### Computed band gaps of selected crystals that contain oxygen

The table below gives the band gaps of 15 crystals that contain oxygen, which I calculated with LDA in SIESTA. I took the structures from an earlier relaxation at the PBEsol level. I did not calculate the mean atomic mass. It follows from the chemical formula. Band gaps calculated with LDA are usually smaller than measured ones.

| crystal | band gap (eV) | mean atomic mass (u) |
|---|---|---|
| Sc2O3 (R3m) | 2.84 | 27.6 |
| MgCoGeO4 (Imma) | 0.17 | 31.4 |
| ScGaO3 (R32) | 3.84 | 32.5 |
| Sr2ScVO6 (I4/m) | 1.39 | 36.7 |
| TiSnO4 (P6_3mc) | 3.75 | 38.4 |
| GaCuO2 (R-3m) | 0.98 | 41.3 |
| Zr2HfSiO8 (I-4) | 4.05 | 43.1 |
| BaHfAl2O6 (P4/mmm) | 1.98 | 46.6 |
| K2NbBiO6 (R3) | 1.22 | 47.6 |
| AlGaHgO4 (R3m) | 0.57 | 51.6 |
| BaSrRu2O6 (Fm-3m) | 0.00 | 52.3 |
| Na3W4O12 (Im-3m) | 0.00 | 52.4 |
| TaRuO4 (P2_1/c) | 0.00 | 57.7 |
| MgCoPt2O4 (P2/m) | 0.00 | 67.2 |
| Ba4NaBi3O (I4/mcm) | 0.31 | 135.0 |

I find a mean band gap of 2.69 eV for the 3 crystals that contain scandium and of 1.09 eV for the remainder. On the whole, the mean atomic mass falls as the band gap rises, though not for every pair. The tendency does not hold for BaHfAl2O6 and MgCoGeO4. Although BaHfAl2O6 has the larger band gap, 1.98 eV compared with 0.17 eV, its mean atomic mass of 46.6 u is higher than the 31.4 u of MgCoGeO4.